Calculations with r2SCAN+rVV10 in VASP were carried out for 8 crystals of space group Immm, and the resulting band gaps are tabulated below. The calculations were performed on structures previously relaxed with r2SCAN. It should be kept in mind that the mean atomic mass depends only on the formula and is not a computed result.

```
crystal	mean atomic mass (u)	band gap (eV)
GaIn3Te3Se	109.49	0.000
OsP2	84.06	0.000
HfNb2CN2	67.39	0.000
TaNb2C3	67.13	0.000
Hf3SnO8	65.18	3.325
Hf3GeO8	61.34	2.852
Hf3SiO8	57.63	3.318
TaNbAl2O8	37.98	1.997
```

The series Hf3SiO8 3.318 eV, Hf3GeO8 2.852 eV, Hf3SnO8 3.325 eV may be considered. A single element is replaced by the next one down its group each time, yet no steady trend in band gap is found. A tendency can be seen in the table: where the mean atomic mass is higher, the band gap is usually smaller. An exception to this is found in Hf3SnO8 and TaNbAl2O8. The mean atomic mass of Hf3SnO8 is higher (65.18 u against 37.98 u), yet its band gap is larger, at 3.325 eV compared with 1.997 eV. The 4 crystals that contain oxygen have a mean band gap of 2.873 eV, whereas the mean for the others is 0.000 eV.